Calculated bulk modulus, volume per atom, shear modulus and density for crystals that contain sulfur

We calculated bulk modulus, volume per atom, shear modulus and density for 9 crystals that contain sulfur with PBE, using CP2K. The table gives the results.

```
crystal   structure  bulk modulus (GPa)  volume per atom (Å³)  shear modulus (GPa)  density (g/cm³)
LiGaS2          R3m                54.7                18.404                   15              3.2
CuAgGeS3         Cm                60.4                21.046                   22              4.5
PbS       NiAs type                51.5                27.629                   25              7.2
CsAlSO         Imma                52.5                24.651                   28              3.5
Pb2SeS         R-3m                49.8                28.502                   30              7.7
SnS       rock salt                52.9                25.495                   32              4.9
CdPtS2       P4/mmm               101.0                18.326                   37              8.4
LaS       rock salt                82.8                25.597                   37              5.5
TiWSeS         P3m1               157.2                15.715                   87              9.1
```

The largest volume per atom is found for Pb2SeS and the smallest volume per atom for TiWSeS, at 28.502 Å³ and 15.715 Å³. A higher bulk modulus generally goes with a smaller volume per atom in this set. One exception is LaS compared with LiGaS2: its bulk modulus is higher (82.8 GPa against 54.7 GPa), but its volume per atom is larger (25.597 Å³ against 18.404 Å³).